# Crystals that contain oxygen compared by effective electron mass and band gap

The table below lists the effective electron mass and band gap of 12 crystals that contain oxygen, calculated with PBE in CP2K. The crystal structures had been relaxed with PBEsol before these calculations.

\begin{tabular}{lrrr}
\hline
crystal & structure & electron mass (mₑ) & band gap (eV) \\
\hline
TiSiSn2O8 & P3m1 & 0.68 & 2.91 \\
La2ScAlO6 & Fm-3m & 0.45 & 3.04 \\
Nb2O5 & C2/c & 1.18 & 2.55 \\
Al2GaInO6 & Pm & 0.29 & 2.57 \\
HfSnO4 & P2\_1/m & 0.42 & 2.73 \\
Cs2TaNbO6 & P4/mmm & 0.40 & 1.38 \\
TiO2 & C2/m & 1.95 & 2.76 \\
BaSrTi2O6 & Pm & 0.65 & 1.98 \\
ZrGeO3 & Pnma & 1.26 & 2.14 \\
TaNb2SbO10 & P4mm & 0.38 & 1.02 \\
TaVO4 & Cmc2\_1 & 1.23 & 0.54 \\
NaHO & P2\_1/m & 0.47 & 3.13 \\
\hline
\end{tabular}

Effective electron mass and band gap do not appear to be related in any clear way here. At the top of the effective electron mass range sits TiO2 with 1.95 mₑ. At the bottom is Al2GaInO6 with 0.29 mₑ.

Calculations of this kind do not show whether all of these crystals can be made, and some exist only on paper.